Listed below are 7 films that contain germanium together with their surface energy relative to the bulk and H2, electron affinity and minimum direct gap, each obtained from a PBEsol calculation in GPAW.

\begin{tabular}{lrrrrr}
\hline
crystal & crystal structure & film & surface energy against bulk and H2 (J/m²) & electron affinity (eV) & minimum direct gap (eV) \\
\hline
Ge3Sn(10-10) & P-3m1 & 7.2 Å, H-capped & 0.3 & 3.8 & 0.617 \\
SiGe(100) & Imm2 & 7.9 Å, H-capped & 0.3 & 3.5 & 1.111 \\
Ge5Sn(100) & I-4m2 & 8.2 Å, H-capped & 0.4 & 3.7 & 0.604 \\
Si2Ge3Sn(100) & I-4m2 & 4.1 Å, H-capped & 0.3 & 3.3 & 1.382 \\
Si3GeSn2(11-20) & P3m1 & 8.3 Å, H-capped & 0.2 & 3.4 & 1.140 \\
SiGe3(100) & C2/m & 6.5 Å, H-capped & 0.3 & 3.6 & 1.019 \\
Ge2Sn(11-20) & P-3m1 & 4.2 Å, H-capped & 0.4 & 3.3 & 1.940 \\
\hline
\end{tabular}

On balance, a larger electron affinity goes with a smaller minimum direct gap in this set. Ge3Sn(10-10) and Ge5Sn(100) illustrate an exception: the electron affinity of Ge3Sn(10-10) (3.8 eV) is larger than that of Ge5Sn(100) (3.7 eV), but the minimum direct gap of Ge3Sn(10-10) (0.617 eV) is larger than that of Ge5Sn(100) (0.604 eV).